**Crystals that contain arsenic, calculated band gap and effective hole mass**

This memo covers 10 crystals that contain arsenic. Their band gap and effective hole mass were calculated with CP2K 2026.2 using PBEsol, and the results are tabulated below.

```
crystal        structure  band gap (eV)  hole mass (mₑ)
Al8Sb4As3P           R3m          0.359           0.202
Mg4AsI5            P-62m          0.819           0.774
Al6SbAsP4             Pm          0.497           0.299
Al2Ga2InAs5          R3m          0.304           0.102
Al6GaAs6P           Imm2          1.339           0.241
LaMnFeIr2As12        P-1          0.332           0.131
Ta2SbAsO8             P1          2.401           1.101
B3AsP2            Cmc2_1          1.016           0.339
BaMg2As2           P-3m1          1.198           0.217
Al8As5P3             R3m          1.219           0.383
```

On the whole, crystals with a larger effective hole mass also have a larger band gap. This does not hold for every pair. Mg4AsI5 has the larger effective hole mass (0.774 mₑ against 0.241 mₑ for Al6GaAs6P), yet its band gap is smaller: 0.819 eV against 1.339 eV. At the top of the range for effective hole mass is Ta2SbAsO8, with 1.101 mₑ. At the bottom is Al2Ga2InAs5, with 0.102 mₑ.